### Calculated formation energy, density and volume per atom for crystals of space group P4/mmm that contain arsenic

For 16 crystals of space group P4/mmm that contain arsenic I calculated the formation energy, density and volume per atom with PET-OMAD-S in UPET. The results are in the table that follows.

| crystal | formation energy (eV/atom) | density (g/cm³) | volume per atom (Å³) |
|---|---|---|---|
| Cu6AsP | 0.0202 | 8.4 | 12.09 |
| Li2PbAsN | -0.0555 | 6.4 | 15.99 |
| Mg2AsH | -0.4212 | 3.2 | 16.03 |
| In2Pt8As | -0.3409 | 17.5 | 16.09 |
| Ta3As5 | -0.0576 | 11.5 | 16.62 |
| Li2Mg3As2S | -0.7696 | 3.1 | 17.71 |
| LiAsSe2 | -0.4752 | 5.2 | 19.22 |
| NaZn4As3 | -0.1957 | 5.3 | 19.89 |
| Zn4InAs3 | -0.0504 | 6.3 | 19.89 |
| ScAl2InAs4 | -0.3968 | 5.4 | 19.89 |
| Li2Mg3As2Te | -0.5564 | 3.8 | 20.04 |
| Al5Sb4As | 0.1533 | 5.5 | 20.93 |
| KZn4As3 | -0.2624 | 5.2 | 21.11 |
| RbZn4As3 | -0.2678 | 5.5 | 21.73 |
| Ga5Sb4As | 0.1169 | 6.9 | 21.79 |
| CsZn4As3 | -0.2832 | 5.7 | 22.52 |

- I find the highest density for In2Pt8As, 17.5 g/cm³, and the lowest density for Li2Mg3As2S, 3.1 g/cm³.
- I see a tendency for the density to follow the formation energy: where the formation energy is higher, the density is mostly higher too.
- An example against the trend: Al5Sb4As has a higher formation energy than In2Pt8As, 0.1533 eV/atom compared with -0.3409 eV/atom, and still a lower density, 5.5 g/cm³ compared with 17.5 g/cm³.